# Table of minimum direct gaps for crystals of space group R3m that contain phosphorus

In this exercise we work with 9 crystals of space group R3m that contain phosphorus, whose minimum direct gaps were computed at the PBE level in Quantum ESPRESSO 7.5. Keep in mind that the mean atomic mass follows from the formula alone.

<table>
<tr><th>crystal</th><th>minimum direct gap (eV)</th><th>mean atomic mass (u)</th></tr>
<tr><td>ScAlP2</td><td>1.86</td><td>33</td></tr>
<tr><td>Al2Ga2BP5</td><td>0.78</td><td>36</td></tr>
<tr><td>K4BeAsP</td><td>1.04</td><td>39</td></tr>
<tr><td>AlGa4P5</td><td>1.64</td><td>46</td></tr>
<tr><td>AlGa3InP5</td><td>1.13</td><td>51</td></tr>
<tr><td>Ga7As3P4</td><td>0.81</td><td>60</td></tr>
<tr><td>Al2Ga5As5P2</td><td>0.67</td><td>60</td></tr>
<tr><td>GaIn3P4</td><td>0.38</td><td>67</td></tr>
<tr><td>Al2In3As3P2</td><td>0.33</td><td>69</td></tr>
</table>

Next, set minimum direct gap against mean atomic mass. On the whole, the crystals with a larger minimum direct gap are those with a lower mean atomic mass. AlGa3InP5 runs against this trend. Its minimum direct gap is larger than that of Al2Ga2BP5 (1.13 eV against 0.78 eV), yet its mean atomic mass is higher (51 u against 36 u). At the top of the range stands ScAlP2, with a minimum direct gap of 1.86 eV. At the bottom stands Al2In3As3P2, with 0.33 eV. Among the crystals, 3 contain indium. Their mean minimum direct gap is 0.61 eV, while that of the others is 1.13 eV.